Logged here are 13 crystals that contain yttrium with their longitudinal speed of sound, volume per atom and Poisson's ratio, computed at the PBEsol level using the unnamed plane-wave code. The column of mean atomic mass comes from the chemical formula, not from the calculations.

\begin{tabular}{lrrrrr}
\hline
crystal & structure & mean atomic mass (u) & longitudinal speed of sound (km/s) & volume per atom (Å³) & Poisson's ratio \\
\hline
Y4GaAgHg2 & R-3m & 116.80 & 3.73 & 23.68 & 0.326 \\
YSb & rock salt & 105.33 & 4.34 & 28.60 & 0.264 \\
YScCu2 & P4/mmm & 65.24 & 4.85 & 18.32 & 0.302 \\
YMgGe & P6\_3/mmc & 61.95 & 5.17 & 20.99 & 0.225 \\
Y4TaN5 & I4 & 60.66 & 6.79 & 13.34 & 0.193 \\
YInN2 & P4/mmm & 57.94 & 6.61 & 13.56 & 0.234 \\
Y2GaN3 & P3m1 & 48.26 & 5.74 & 15.65 & 0.373 \\
YGaO3 & P6\_3cm & 41.33 & 6.94 & 12.20 & 0.303 \\
YNbO4 & C2/c & 40.97 & 6.59 & 12.08 & 0.309 \\
YSc2GaN4 & I4/mmm & 38.07 & 8.13 & 11.68 & 0.240 \\
LaYAl2O6 & P4/mmm & 37.78 & 8.10 & 10.33 & 0.226 \\
YSc3O6 & Pmn2\_1 & 31.98 & 6.90 & 10.82 & 0.314 \\
YAlSi2O7 & C2 & 25.82 & 8.06 & 10.93 & 0.300 \\
\hline
\end{tabular}

Where the volume per atom is larger, the longitudinal speed of sound is mostly lower, though not in every case. Compare Y4TaN5 and YNbO4. Although Y4TaN5 has the larger volume per atom (13.34 Å³, with 12.08 Å³ for YNbO4), its longitudinal speed of sound is higher, at 6.79 km/s against 6.59 km/s. The highest longitudinal speed of sound in the table belongs to YSc2GaN4 (8.13 km/s), and the lowest to Y4GaAgHg2 (3.73 km/s).

Whether every crystal here can actually be made is not something these calculations tell us. Some are known only on paper.